## Films with (11-20) faces that contain silicon: mean nearest-neighbour distance, work function and surface energy

The table below lists the mean nearest-neighbour distance, work function and surface energy of 9 films with (11-20) faces that contain silicon, calculated with PBEsol in Quantum ESPRESSO.

| crystal | crystal structure | film | mean nearest-neighbour distance (Å) | work function (eV) | surface energy (J/m²) |
|---|---|---|---|---|---|
| NbSi2C3(11-20) | P3m1 | 4.7 Å | 1.86 | 4.451 | 2.26 |
| V2SiS2N2(11-20) | P-6m2 | 4.5 Å | 1.96 | 5.748 | 1.83 |
| Ti2Co2NiSi4(11-20) | P3m1 | 3.7 Å | 2.21 | 3.836 | 1.89 |
| VCoNiSi3(11-20) | R3m | 7.6 Å | 2.27 | 4.713 | 2.27 |
| Co2NiSi6(11-20) | P-3m1 | 5.6 Å | 2.28 | 4.902 | 1.91 |
| TiNiSi4(11-20) | R-3m | 3.6 Å | 2.30 | 4.340 | 1.64 |
| SiGe2Pb(11-20) | P3m1 | 6.2 Å | 2.51 | 4.524 | 0.56 |
| CaAl2Si2(11-20) | P-3m1 | 6.2 Å | 2.57 | 4.220 | 1.06 |
| BaSi2(11-20) | P6/mmm | 6.2 Å | 2.73 | 3.283 | 0.61 |

- The mean nearest-neighbour distance is largest for BaSi2(11-20) and smallest for NbSi2C3(11-20), at 2.73 Å and 1.86 Å respectively.
- Crystals with a larger mean nearest-neighbour distance tend to have a lower surface energy.
- An exception: VCoNiSi3(11-20) has a larger mean nearest-neighbour distance than V2SiS2N2(11-20) (2.27 Å and 1.96 Å), but the surface energy of VCoNiSi3(11-20), 2.27 J/m², is higher than that of V2SiS2N2(11-20), 1.83 J/m².